Calculated surface energy and band gap of films that contain oxygen

This table contains 12 films that contain oxygen. Their surface energy and band gap were computed in VASP 6.6.1 with PBE.

| crystal | crystal structure | film | surface energy (J/m²) | band gap (eV) |
|---|---|---|---|---|
| ZnSnO3(0001) | R-3 | 9.5 Å | 0.343 | 1.921 |
| CuBiTeO(100) | P4/nmm | 6.1 Å | 0.352 | 0.000 |
| TaNbO5(010) | Cm | 3.9 Å | 0.528 | 2.744 |
| LaCuSO(100) | P4/nmm | 6.0 Å | 0.745 | 0.906 |
| NbO2(110) | I4_1/a | 10.3 Å | 0.822 | 0.000 |
| SiO2(100) | P4_2/mnm | 10.6 Å | 0.981 | 4.553 |
| LiTaO3(11-20) | R3c | 10.4 Å | 1.123 | 3.454 |
| Ti4O5(100) | I4/m | 6.6 Å | 1.242 | 0.000 |
| GeO2(100) | Pbcn | 6.6 Å | 1.300 | 1.885 |
| Al2O3(001) | C2/m | 16.5 Å | 1.420 | 2.770 |
| AlGaO3(11-20) | R3c | 4.9 Å | 1.475 | 1.909 |
| Hf2CO(10-10) | R-3m | 4.7 Å | 2.262 | 0.000 |

The values show no evident connection between the surface energy and the band gap. The highest surface energy in the table is found for Hf2CO(10-10) (2.262 J/m²), the lowest for ZnSnO3(0001) (0.343 J/m²).